Table of crystals that contain tellurium with refractive index at 193 nm and mean nearest-neighbour distance

For 6 crystals that contain tellurium I ran r2SCAN+rVV10 calculations in VASP 6.6.1. The table gives the resulting refractive index at 193 nm and mean nearest-neighbour distance. The mean atomic mass column comes straight from the formula.

```
crystal,mean atomic mass (u),refractive index at 193 nm,mean nearest-neighbour distance (Å)
Bi3SbTe4Se2 (Pm),142,1.0,3.0144
PdGeTe3 (C2/m),112,1.6,2.6077
Te2C (Cmce),89,2.1,1.9101
Ga2TeS2 (I4_1md),66,2.0,2.3421
AlGaTeS2 (Imm2),58,2.1,2.3384
Mn3TeO6 (R-3),39,2.5,1.9786
```

Mn3TeO6 has the highest refractive index at 193 nm in the table, 2.5. Bi3SbTe4Se2 has the lowest, 1.0. Where the mean nearest-neighbour distance is larger, the refractive index at 193 nm is mostly lower. One exception: Mn3TeO6 has a larger mean nearest-neighbour distance than Te2C, 1.9786 Å against 1.9101 Å, but its refractive index at 193 nm is higher, 2.5 against 2.1.